Crystals that contain tin and their band gap and effective electron mass

For 7 crystals that contain tin, the band gap and effective electron mass were calculated with PBEsol. The calculations were run in VASP 6.6.1, and the results are collected in the table below.

```
crystal	band gap (eV)	electron mass (mₑ)
ZrHfSn2Pb4O12 (Amm2)	2.3	0.34
Nb2Sn2Pb4O13 (Imm2)	1.4	0.35
K8SnPbI12 (P2/m)	2.5	0.70
HfCd4SnO8 (P2/m)	0.9	0.18
BaSn2PbS4 (C2/m)	0.7	0.26
SrCaSn2O6 (Amm2)	1.4	0.21
BaHfTiSnO6 (F-43m)	2.2	0.67
```

The effective electron mass ranges from 0.18 mₑ for HfCd4SnO8 to 0.70 mₑ for K8SnPbI12. In general, the effective electron mass rises with the band gap, though not in every case. The tendency does not hold for ZrHfSn2Pb4O12 and Nb2Sn2Pb4O13: ZrHfSn2Pb4O12 has the larger band gap, 2.3 eV against 1.4 eV, but a smaller effective electron mass, 0.34 mₑ against 0.35 mₑ. Such calculations do not establish that the crystals can be made. Some of them have been described only on paper.